Notes on effective electron mass and band gap in crystals that contain caesium

Table of effective electron mass and band gap, calculated with LAK in VASP 6.6.1, covering 10 crystals that contain caesium. Before these runs the structures were relaxed with a different method, r2SCAN. Unlike the other columns, the mean atomic mass follows from the formula alone.

\begin{tabular}{lrrrr}
\hline
crystal & structure & mean atomic mass (u) & electron mass (mₑ) & band gap (eV) \\
\hline
CsPbI3 & P4/mbm & 144.2 & 0.2 & 2.01 \\
Cs3As2I9 & P-3m1 & 120.8 & 0.3 & 1.61 \\
CsRbSnI5Br & Imm2 & 116.8 & 0.3 & 0.68 \\
CsYSe2 & R-3m & 94.9 & 0.5 & 2.35 \\
CsScSe2 & R-3m & 84.0 & 0.5 & 1.85 \\
CsScTl2F6 & I4/m & 70.1 & 0.5 & 4.44 \\
CsCuCl2 & P4/nmm & 66.8 & 0.3 & 2.09 \\
CsAuC2N2 & R-3 & 63.7 & 0.7 & 3.66 \\
Cs3KP2O6F2 & Pmn2\_1 & 45.3 & 0.5 & 5.21 \\
CsK3P2O6F2 & Pmn2\_1 & 31.9 & 0.5 & 4.89 \\
\hline
\end{tabular}

Most crystals with a higher mean atomic mass have a smaller band gap, but the trend is not strict. Against the trend, CsPbI3 has a band gap of 2.01 eV, larger than the 0.68 eV of CsRbSnI5Br, even though its mean atomic mass of 144.2 u is higher than the 116.8 u of CsRbSnI5Br.

Range of band gap: from 0.68 eV for CsRbSnI5Br up to 5.21 eV for Cs3KP2O6F2. The 3 crystals that contain fluorine have a mean band gap of 4.85 eV, the others one of 2.04 eV.